Calculated lattice parameter a and density of crystals of space group P4/nmm that contain fluorine

My calculations with PET-MAD-S 1.6+D3(BJ) in UPET gave the lattice parameter a and density of the 15 crystals of space group P4/nmm that contain fluorine shown in the table. I added the mean atomic mass for comparison. It is taken from the formula and is not an output of the calculations.

```
crystal   a (Å)  density (g/cm³)  mean atomic mass (u)
BaZnBiF   4.478             7.29                107.67
BaAgTeF   4.498             6.63                 97.95
BaCuTeF   4.380             6.44                 86.87
BaZnSbF   4.411             6.04                 85.87
SrSbSe2F  4.084             5.37                 77.26
SrBiS2F   4.021             5.58                 75.94
BaZnAsF   4.198             5.84                 74.16
BaPbF4    4.531             6.72                 70.09
BaClF     4.377             4.59                 63.93
SrPbF4    4.451             6.42                 61.80
LaOF      3.907             6.22                 57.97
CaPbF4    4.365             5.86                 53.88
BaSrF4    4.211             4.68                 50.16
CaClF     3.859             3.11                 31.51
CaGeF4    4.048             3.99                 31.45
```

There is a rough trend in the table. The crystals with a larger lattice parameter a usually also have a higher density. For BaClF and LaOF, the relation is reversed. The lattice parameter a of BaClF is larger (4.377 Å against 3.907 Å), but its density is lower (4.59 g/cm³ against 6.22 g/cm³). The lattice parameter a increases steadily through the series BaZnAsF 4.198 Å, BaZnSbF 4.411 Å, BaZnBiF 4.478 Å, in which one element is swapped for the next heavier one in the same group. Of all the crystals in the table, BaPbF4 has the largest lattice parameter a (4.531 Å) and CaClF the smallest (3.859 Å). The 8 crystals that contain barium have a mean lattice parameter a of 4.386 Å, while the others have a mean of 4.105 Å.